# Formation energy, net spin moment per atom and volume per atom of crystals that contain manganese

This table lists the formation energy, net spin moment per atom and volume per atom of 15 crystals that contain manganese, calculated with PBE in VASP.

| crystal | structure | formation energy (eV/atom) | net moment per atom (μB) | volume per atom (Å³) |
|---|---|---|---|---|
| MnCdS2 | R-3m | -0.498 | 0.000 | 19.1 |
| Nb7Mn3Si8 | Cmmm | -0.421 | 0.133 | 15.1 |
| Mn2Cd2AsP | P4mm | -0.106 | 0.000 | 17.8 |
| MgMn3F8 | Immm | -2.662 | 0.417 | 12.9 |
| LuMn4As2 | P4_2/mnm | -0.403 | 0.000 | 14.3 |
| Mn3Ag2Ge3 | Pn-3m | 0.281 | 0.368 | 16.0 |
| YMnNi | Pnma | -0.173 | 1.229 | 17.9 |
| ScMnIn2Ni4 | R-3m | -0.264 | 0.528 | 14.7 |
| Mn5CuSb2 | I4/mcm | 0.188 | 1.904 | 15.5 |
| MnNi2Sb | Heusler | -0.127 | 0.990 | 13.9 |
| Mn2GaCoN | P4/mmm | -0.270 | 0.571 | 10.8 |
| Cs2MnCoI6 | P-3m1 | -0.886 | 0.200 | 40.9 |
| MnAgSi | half-Heusler | 0.372 | 1.335 | 18.1 |
| YMn8Fe4 | I4/mmm | 0.010 | 0.300 | 12.5 |
| Mn3Ir5C2 | Amm2 | 0.279 | 0.853 | 13.0 |

No systematic connection between the net spin moment per atom and the volume per atom is apparent in these data. Of the crystals listed, Cs2MnCoI6 has the largest volume per atom (40.9 Å³) and Mn2GaCoN the smallest (10.8 Å³).